### Computed density of states near the Fermi level, volume per atom and density, crystals of space group P4mm

This table gives calculated density of states near the Fermi level, volume per atom and density of 9 crystals of space group P4mm. The calculations were done with PBE in the unnamed code. The mean atomic masses were not computed but derived from the formulas.

```
crystal      DOS within 0.2 eV of the Fermi level (states/eV per atom)  volume per atom (Å³)  density (g/cm³)  mean atomic mass (u)
Cu3Ag3Sn2                                                        0.298                  17.4              9.0                  94.0
Hf2Pt3Ir3B2                                                      0.387                  15.0             17.0                 154.1
Zr2Pt3Ir3B2                                                      0.407                  15.1             15.0                 136.6
Ti2Pt3Ir3B2                                                      0.498                  14.7             14.5                 127.9
Fe2Co2Au3Pt                                                      0.589                  14.6             14.4                 126.9
NiBiSO2                                                          0.631                  15.5              7.1                  66.3
Y3Ti3Al2C2                                                       0.709                  18.8              4.3                  48.8
Co2CuAg                                                          0.742                  13.0              9.3                  72.3
TiFe2Pd                                                          0.813                  13.7              8.1                  66.5
```

TiFe2Pd has the highest density of states near the Fermi level in the table (0.813 states/eV per atom), and Cu3Ag3Sn2 has the lowest density of states near the Fermi level (0.298 states/eV per atom). In general, the density of states near the Fermi level decreases as the mean atomic mass increases, though not in every case. Zr2Pt3Ir3B2 and Cu3Ag3Sn2 go against this. Zr2Pt3Ir3B2 has the higher mean atomic mass (136.6 u against 94.0 u), yet its density of states near the Fermi level, 0.407 states/eV per atom, is higher than that of Cu3Ag3Sn2, 0.298 states/eV per atom.